The table lists the elastic constant C12, longitudinal speed of sound and Poisson's ratio of 11 crystals of space group R3m, all calculated with PBE in CP2K 2026.2.

```
crystal   C12 (GPa)  longitudinal speed of sound (km/s)  Poisson's ratio
SnPb3          20.6                                2.42            0.319
In2AsP         36.1                                4.27            0.281
GaAlSb2        26.4                                4.29            0.237
SiGe7Sn2       30.4                                4.55            0.224
Al4Sb3As       31.0                                4.88            0.249
AlBSb2         28.9                                4.94            0.219
Al2AsP         44.6                                6.67            0.249
MgGeN2         84.0                                7.14            0.276
AlInO3        138.5                                7.26            0.295
ScAlO3        141.3                                9.23            0.287
B2PN           95.9                               12.17            0.160
```

Knowing the longitudinal speed of sound here tells you little about the Poisson's ratio. The Poisson's ratio spans from B2PN, at 0.160, to SnPb3, at 0.319.